We report the calculated change in volume per atom, maximum gap near the Fermi level and distance to the site's neighbours of 12 point defects in crystals that contain selenium. All values come from PBEsol runs in the unnamed code.

```
crystal       crystal structure                                            defect  change in volume (%)  max. gap near the Fermi level (eV)  mean distance to neighbours (Å)
Bi2Sb4Te7Se2                 Cm                                           7.14% I                  1.99                                 0.3                           3.2097
Ge4Sn2Te3Se3                 Cm                        Bi-doped, cell of 36 atoms                  0.08                                 0.2                           3.0567
Pb2TeSe                     P-1                        As-doped, cell of 32 atoms                 -0.77                                 0.3                           2.9889
Sc2GeTe2Se2                Imm2                        Li-doped, cell of 35 atoms                 -0.38                                 0.3                           2.8303
ZnCd5Se2S4                   Cm                        Br-doped, cell of 24 atoms                  3.43                                 0.8                           2.8181
Ga2HgSe4                    I-4                        Br-doped, cell of 35 atoms                  2.43                                 0.9                           2.7319
PbSe                  rock salt                                           3.7% Hf                 -0.85                                 0.4                           2.7115
ZnIn2Se4                    I-4  25% Cd, +0.75% biaxial strain in the (001) plane                 -1.55                                 0.9                           2.6200
Zn2SeS                     P3m1                        Ga-doped, cell of 36 atoms                  1.27                                 1.1                           2.4889
MgHgTeSe                    R3m                         P-doped, cell of 28 atoms                 -1.31                                 0.4                           2.4738
ZnSe                   wurtzite                                            25% As                 -0.71                                 0.4                           2.4523
SnSeO4                     Pnma                        Bi-doped, cell of 24 atoms                 -2.12                                 1.1                           2.3473
```

- In most cases, the distance to the site's neighbours is smaller where the maximum gap near the Fermi level is larger.
- Compared with P-doped MgHgTeSe, Br-doped Ga2HgSe4 has a larger maximum gap near the Fermi level, 0.9 eV against 0.4 eV, and nevertheless a larger distance to the site's neighbours, 2.7319 Å against 2.4738 Å.
- For the 5 crystals that contain tellurium, the distance to the site's neighbours averages 2.9119 Å, compared with 2.5957 Å for the rest.